**A table of minimum direct gap, electron affinity and ionisation energy for films that contain indium**

We calculated the minimum direct gap, electron affinity and ionisation energy of 6 films that contain indium with RPBE+D3(BJ), using PySCF. The table shows the results. All structures used here had first been relaxed with PBEsol.

| crystal | crystal structure | film | minimum direct gap (eV) | electron affinity (eV) | ionisation energy (eV) |
|---|---|---|---|---|---|
| AlInAs2(11-20) | R3m | 10.4 Å | 1.2 | 4.006 | 4.9 |
| In2AsP(110) | – | 9 Å, P at the surface | 1.0 | 4.168 | 5.2 |
| InAs(110) | – | 9 Å, As at the surface | 0.9 | 3.899 | 4.8 |
| Al3In2P5(100) | Imm2 | 6.0 Å | 0.8 | 4.818 | 5.4 |
| In2SbAs(110) | – | 9 Å, Sb at the surface | 0.7 | 3.656 | 4.4 |
| In2AsN(110) | – | 9 Å, N at the surface | 0.2 | 4.534 | 4.7 |

As a tendency, the electron affinity increases with the ionisation energy, so crystals with a higher ionisation energy mostly show a larger electron affinity. AlInAs2(11-20) and In2AsN(110) break the pattern. The ionisation energy is 4.9 eV for AlInAs2(11-20) and 4.7 eV for In2AsN(110), yet the electron affinity of AlInAs2(11-20), 4.006 eV, is smaller than the 4.534 eV of In2AsN(110). Among these crystals, the ionisation energy is highest for Al3In2P5(100) (5.4 eV) and lowest for In2SbAs(110) (4.4 eV).